# Results for crystals of three elements: density, formation energy and mean nearest-neighbour distance

The table lists the density, formation energy and mean nearest-neighbour distance of 8 crystals of three elements, calculated with PBEsol in the unnamed plane-wave code. Unlike the other columns, the mean atomic mass was obtained from the formula alone.

| crystal | structure | density (g/cm³) | mean atomic mass (u) | formation energy (eV/atom) | mean nearest-neighbour distance (Å) |
|---|---|---|---|---|---|
| ScCN | C2/m | 3.5 | 23.66 | -0.58 | 1.62 |
| NbPO4 | Cmmm | 5.5 | 31.31 | -2.11 | 1.76 |
| Zr5Al2C3 | R-3m | 5.6 | 54.61 | -0.77 | 2.42 |
| ScIn3C3 | P-6m2 | 5.8 | 60.78 | 0.97 | 2.15 |
| Zr2Ga6C | Fm-3m | 7.1 | 68.09 | 0.06 | 2.33 |
| GaBiO3 | C2/m | 7.6 | 65.34 | -1.52 | 1.94 |
| TaNbAl2 | I4/mmm | 8.3 | 81.95 | -0.25 | 2.81 |
| Pd3PtSi4 | Pm | 8.9 | 78.34 | -0.66 | 2.43 |

Of all entries, the mean nearest-neighbour distance of TaNbAl2 was largest (2.81 Å), and that of ScCN was smallest (1.62 Å). Crystals with a higher mean atomic mass mostly had a larger mean nearest-neighbour distance as well. Against this tendency, the mean nearest-neighbour distance of GaBiO3 (1.94 Å) was smaller than that of Zr5Al2C3 (2.42 Å), even though its mean atomic mass was higher (65.34 u against 54.61 u).